Calculated values of change in volume per atom, substitution energy and distance to the site's neighbours are given below for 20 oxygen-doped crystals that contain nitrogen. All calculations used MACE-MPA-0+D3(BJ) and were run in MACE 0.3.16.

```json
[
  {"crystal": "Si2SnN4", "crystal structure": "Cc", "defect": "O-doped, cell of 28 atoms", "change in volume (%)": 0.368, "substitution energy (eV)": -2.391, "mean distance to neighbours (Å)": 1.80},
  {"crystal": "Si3N4", "crystal structure": "P6_3/m", "defect": "O-doped, cell of 28 atoms", "change in volume (%)": 0.559, "substitution energy (eV)": -1.858, "mean distance to neighbours (Å)": 1.81},
  {"crystal": "Si3Ge3N8", "crystal structure": "Pm", "defect": "O-doped, cell of 28 atoms", "change in volume (%)": 0.338, "substitution energy (eV)": -1.769, "mean distance to neighbours (Å)": 1.86},
  {"crystal": "AlN", "crystal structure": "wurtzite", "defect": "O-doped, cell of 48 atoms", "change in volume (%)": 0.361, "substitution energy (eV)": -1.906, "mean distance to neighbours (Å)": 1.96},
  {"crystal": "GaAlN2", "crystal structure": "Cm", "defect": "O-doped, cell of 36 atoms", "change in volume (%)": 0.547, "substitution energy (eV)": -1.992, "mean distance to neighbours (Å)": 2.02},
  {"crystal": "Ge3N4", "crystal structure": "Fd-3m", "defect": "O-doped, cell of 28 atoms", "change in volume (%)": 1.496, "substitution energy (eV)": -1.702, "mean distance to neighbours (Å)": 2.06},
  {"crystal": "InAlN2", "crystal structure": "P3m1", "defect": "O-doped, cell of 36 atoms", "change in volume (%)": 0.483, "substitution energy (eV)": -2.459, "mean distance to neighbours (Å)": 2.11},
  {"crystal": "AlGa5As2N4", "crystal structure": "P3m1", "defect": "O-doped, cell of 36 atoms", "change in volume (%)": 1.446, "substitution energy (eV)": -1.633, "mean distance to neighbours (Å)": 2.11},
  {"crystal": "GaInN2", "crystal structure": "P3m1", "defect": "O-doped, +1% biaxial strain in the (0001) plane, cell of 36 atoms", "change in volume (%)": 0.137, "substitution energy (eV)": -2.727, "mean distance to neighbours (Å)": 2.15},
  {"crystal": "GaIn2N3", "crystal structure": "P6_3mc", "defect": "O-doped, cell of 36 atoms", "change in volume (%)": -0.098, "substitution energy (eV)": -2.692, "mean distance to neighbours (Å)": 2.16},
  {"crystal": "Al2Ga2PN3", "crystal structure": "Pm", "defect": "O-doped, cell of 32 atoms", "change in volume (%)": 0.998, "substitution energy (eV)": -1.669, "mean distance to neighbours (Å)": 2.16},
  {"crystal": "Sc5AlN6", "crystal structure": "P2/m", "defect": "O-doped, cell of 24 atoms", "change in volume (%)": -0.710, "substitution energy (eV)": -3.261, "mean distance to neighbours (Å)": 2.24},
  {"crystal": "YScAl2N4", "crystal structure": "R-3m", "defect": "O-doped, cell of 32 atoms", "change in volume (%)": -0.163, "substitution energy (eV)": -2.830, "mean distance to neighbours (Å)": 2.27},
  {"crystal": "Sc5InN6", "crystal structure": "P2/m", "defect": "O-doped, cell of 24 atoms", "change in volume (%)": -0.491, "substitution energy (eV)": -2.977, "mean distance to neighbours (Å)": 2.28},
  {"crystal": "Sc4InN5", "crystal structure": "C2/m", "defect": "O-doped, cell of 30 atoms", "change in volume (%)": -0.369, "substitution energy (eV)": -3.018, "mean distance to neighbours (Å)": 2.29},
  {"crystal": "YScAlN3", "crystal structure": "P3m1", "defect": "O-doped, cell of 24 atoms", "change in volume (%)": -0.754, "substitution energy (eV)": -3.318, "mean distance to neighbours (Å)": 2.31},
  {"crystal": "YSc2N3", "crystal structure": "P2/m", "defect": "O-doped, cell of 24 atoms", "change in volume (%)": -0.648, "substitution energy (eV)": -3.369, "mean distance to neighbours (Å)": 2.35},
  {"crystal": "Y3AlN4", "crystal structure": "R-3m", "defect": "O-doped, cell of 32 atoms", "change in volume (%)": -0.514, "substitution energy (eV)": -3.515, "mean distance to neighbours (Å)": 2.42},
  {"crystal": "Hf3N4", "crystal structure": "I-43d", "defect": "O-doped, cell of 28 atoms", "change in volume (%)": 0.209, "substitution energy (eV)": -2.772, "mean distance to neighbours (Å)": 2.43},
  {"crystal": "ZrNCl", "crystal structure": "R-3m", "defect": "O-doped, cell of 24 atoms", "change in volume (%)": -0.059, "substitution energy (eV)": -0.471, "mean distance to neighbours (Å)": 2.43}
]
```

The data suggest that the distance to the site's neighbours is generally smaller for crystals with a larger change in volume per atom. O-doped Hf3N4 and O-doped Sc5AlN6 are an exception: the change in volume per atom of O-doped Hf3N4 is larger (0.209 % against -0.710 %), but its distance to the site's neighbours of 2.43 Å is larger than that of O-doped Sc5AlN6 (2.24 Å). For the 3 entries that contain silicon, the mean distance to the site's neighbours is 1.82 Å. The remaining entries have a mean of 2.22 Å.

The defects carry no charge, and the energies quoted assume atoms are exchanged with the pure elements.